**Computed product of resistivity and mean free path, Drude plasma energy and mean nearest-neighbour distance in crystals that contain tantalum**

The table lists the product of resistivity and mean free path, Drude plasma energy and mean nearest-neighbour distance of 15 crystals that contain tantalum, calculated with r2SCAN in the unnamed plane-wave code.

| crystal | resistivity × mean free path (×10⁻¹⁶ Ω m²) | Drude plasma energy (eV) | mean nearest-neighbour distance (Å) |
|---|---|---|---|
| Ta2C (Pnnm) | 24.068 | 3.317 | 2.1621 |
| TaWSi4 (P4/mmm) | 22.927 | 3.938 | 2.6276 |
| Ta2RuW (P4/mmm) | 18.369 | 4.129 | 2.7624 |
| TiTaAlRu (P4mm) | 8.966 | 4.182 | 2.6994 |
| TaAlNi2 (Heusler) | 12.009 | 4.199 | 2.5700 |
| HfTaNbRu3 (P4mm) | 10.647 | 4.273 | 2.7233 |
| TaWC2 (Imm2) | 10.124 | 4.471 | 2.1984 |
| TaWGe (P3m1) | 14.615 | 4.524 | 2.6460 |
| Ta2CuW (P4/mmm) | 9.486 | 4.779 | 2.7433 |
| TaMoCN (R3m) | 10.071 | 5.577 | 2.1342 |
| TaNbMoC2 (R3m) | 8.790 | 5.738 | 2.1586 |
| TaWMo (P3m1) | 9.061 | 6.963 | 2.7546 |
| TaW2 (P-3m1) | 9.173 | 7.108 | 2.7663 |
| TaW2Mo (F-43m) | 8.933 | 7.125 | 2.7631 |
| Ta2NbC3 (P-3m1) | 7.564 | 7.614 | 2.2259 |

Among these crystals, the product of resistivity and mean free path is largest for Ta2C and smallest for Ta2NbC3, at 24.068 ×10⁻¹⁶ Ω m² and 7.564 ×10⁻¹⁶ Ω m² respectively. There is a tendency for the Drude plasma energy to be lower where the product of resistivity and mean free path is larger. TaWGe and TiTaAlRu go against this tendency. The product of resistivity and mean free path of TaWGe is larger (14.615 ×10⁻¹⁶ Ω m² against 8.966 ×10⁻¹⁶ Ω m²), while its Drude plasma energy is higher: 4.524 eV against 4.182 eV. A similar product of resistivity and mean free path does not guarantee a similar Drude plasma energy. TiTaAlRu (8.966 ×10⁻¹⁶ Ω m²) and TaWMo (9.061 ×10⁻¹⁶ Ω m²) are close in product of resistivity and mean free path, yet their Drude plasma energy is 4.182 eV and 6.963 eV.

Calculations of this kind do not show whether all of these crystals can be made, and some of them exist only on paper.